**Calculated mean nearest-neighbour distance, band gap and maximum atomic spin moment of crystals that contain sulfur**

The mean nearest-neighbour distance, band gap and maximum atomic spin moment of 6 crystals that contain sulfur are given in the table below. None of these values is measured: each was calculated with AM05 in SIESTA.

```
crystal,structure,mean nearest-neighbour distance (Å),band gap (eV),max. spin moment of an atom (μB)
VSnS4,Cmmm,2.387,0.0,1.17
MnCdS2,Cm,2.402,1.4,4.20
NbCrS2O10,P4,1.589,0.0,2.42
MnHgS2,Cm,2.401,0.8,4.18
MnS2,Pa-3,2.264,0.0,1.07
Rb4MoS4,P-43m,2.768,0.2,1.38
```

MnCdS2 and MnHgS2 have almost the same maximum atomic spin moment (4.20 μB and 4.18 μB), but their band gap differs clearly, at 1.4 eV and 0.8 eV. The data suggest that the band gap tends to increase with the maximum atomic spin moment, even if not every crystal follows this. NbCrS2O10 goes against this. Its maximum atomic spin moment is larger than that of Rb4MoS4 (2.42 μB against 1.38 μB), yet its band gap is smaller (0.0 eV against 0.2 eV). Taking the 3 crystals that contain manganese on their own gives a mean band gap of 0.7 eV, while the rest of the table averages 0.1 eV.